Formation energies of crystals that contain indium

For 12 crystals that contain indium, the table gives the formation energies as calculated with PBE in CP2K. The mean atomic mass is not a result of the calculations. It follows directly from the formula.

| crystal | structure | formation energy (eV/atom) | mean atomic mass (u) |
|---|---|---|---|
| Al2InBi3 | P3m1 | 0.04 | 132.62 |
| Al2GaInO6 | Cm | -2.27 | 33.45 |
| In7As2P3N2 | Imm2 | -0.04 | 76.75 |
| Sc2Hf2InN5 | R-3m | -1.53 | 63.17 |
| Sc2InN3 | P-3m1 | -1.21 | 41.13 |
| Mn6InSn | P-6m2 | 0.25 | 70.39 |
| InS | I4/mcm | -0.48 | 73.44 |
| InBiSb2 | P-4m2 | 0.12 | 141.83 |
| Hf9Ta3In10 | C2/m | -0.11 | 149.88 |
| AlInCu2W4O16 | C2 | -1.96 | 52.51 |
| Sc2GaInN4 | P1 | -0.89 | 41.31 |
| Ga3InO6 | R-3 | -1.68 | 42.00 |

On the whole, the formation energy is higher where the mean atomic mass is higher. Hf9Ta3In10 goes against this tendency. Its mean atomic mass is higher than that of Mn6InSn (149.88 u against 70.39 u), yet its formation energy, -0.11 eV/atom, is lower than the 0.25 eV/atom of Mn6InSn. For the formation energy, the extremes are Mn6InSn at 0.25 eV/atom and Al2GaInO6 at -2.27 eV/atom. Calculations of this kind do not show whether all of these crystals can be made, and some of them exist only on paper.